Calculated Debye temperature, estimated Vickers hardness and bulk modulus for elemental crystals

Below are the Debye temperature, estimated Vickers hardness and bulk modulus of 10 elemental crystals. All values come from PBEsol calculations run in GPAW.

```
crystal	structure	elastic Debye temperature (K)	estimated Vickers hardness (GPa)	bulk modulus (GPa)
C	P6_3/mmc	2243.64	80.9	451.64
C	Ia-3	2232.22	81.1	411.39
C	diamond	2227.41	79.6	451.07
C	P4_32_12	2169.92	76.1	420.51
C	R-3	2163.61	76.0	389.29
Si	diamond	623.26	9.2	93.62
Si	P6_3/mmc	618.64	9.1	93.70
Si	Cmcm	550.05	7.0	81.45
Ge	P4_32_12	339.40	7.1	60.01
Ge	R-3	325.22	6.5	65.01
```

There is a positive tendency: where the estimated Vickers hardness is higher, the Debye temperature is usually higher. The tendency does not hold for C (Ia-3) and C (P6_3/mmc). Although C (Ia-3) has a higher estimated Vickers hardness (81.1 GPa against 80.9 GPa), its Debye temperature is lower (2232.22 K against 2243.64 K). At 2243.64 K, the Debye temperature of C (P6_3/mmc) is the highest in the set. The Debye temperature of Ge (R-3), 325.22 K, is the lowest. Of the crystals listed, 5 contain carbon. Their mean Debye temperature is 2207.36 K, while the others average 491.31 K.